**The elastic constant C44 and density of crystals of space group P3m1**

The values in the table below are the elastic constant C44 and density of 9 crystals of space group P3m1, calculated with Stillinger-Weber using LAMMPS. The mean atomic mass follows from the formula of each crystal and is not one of the calculated results.

| crystal | mean atomic mass (u) | C44 (GPa) | density (g/cm³) |
|---|---|---|---|
| HgCdTe2 | 142 | 15.42 | 6.970 |
| HgZnTe2 | 130 | 13.67 | 7.006 |
| ZnHg3Te2S2 | 123 | 18.50 | 7.378 |
| Hg4SeS3 | 122 | 20.44 | 7.854 |
| Cd4Hg2SeS5 | 91 | 30.10 | 5.941 |
| Cd4SeS3 | 78 | 36.02 | 5.081 |
| Zn6Hg2SeS7 | 69 | 23.93 | 5.301 |
| Zn3CdTeS3 | 67 | 30.30 | 4.742 |
| Zn4SeS3 | 55 | 26.73 | 4.400 |

No crystal in the table has an elastic constant C44 above that of Cd4SeS3, which is 36.02 GPa, or below that of HgZnTe2, which is 13.67 GPa. The mean atomic mass tends to move opposite to the elastic constant C44, in the sense that crystals whose elastic constant C44 is higher mostly have a lower mean atomic mass. Not every pair fits, though. Cd4SeS3 has an elastic constant C44 of 36.02 GPa and Zn4SeS3 one of 26.73 GPa, so Cd4SeS3 is the one with the higher elastic constant C44, and still its mean atomic mass of 78 u is higher than the 55 u of Zn4SeS3. The series Zn4SeS3 26.73 GPa, Cd4SeS3 36.02 GPa, Hg4SeS3 20.44 GPa, in which a single element is replaced by the next one down its group, shows the elastic constant C44 going up at some steps and down at others. Among the crystals that contain mercury, of which there are 6, the mean elastic constant C44 comes to 20.34 GPa. The other crystals have a mean of 31.02 GPa.